Computed values of lattice parameter a and density across crystals with the wurtzite structure

For 6 crystals with the wurtzite structure, the lattice parameter a and density were calculated with r2SCAN+SOC using VASP 6.6.1. The results are collected in the following table. The mean atomic mass listed in the table is not a result of the calculations but follows directly from the chemical formula.

| crystal | a (Å) | mean atomic mass (u) | density (g/cm³) |
|---|---|---|---|
| InSb | 4.62 | 118.29 | 5.57 |
| InAs | 4.31 | 94.87 | 5.53 |
| SiSn | 4.25 | 73.40 | 4.46 |
| SiGe | 3.91 | 50.36 | 3.91 |
| MgTe | 4.57 | 75.95 | 3.74 |
| MgO | 3.28 | 20.15 | 2.85 |

A higher mean atomic mass mostly goes together with a larger lattice parameter a in this table. The tendency does not hold for InAs and MgTe: with 94.87 u the mean atomic mass of InAs is higher than the 75.95 u of MgTe, while the lattice parameter a of InAs, 4.31 Å, is smaller than that of MgTe, 4.57 Å. Of the crystals in the table, InSb has the largest lattice parameter a at 4.62 Å, and MgO the smallest at 3.28 Å.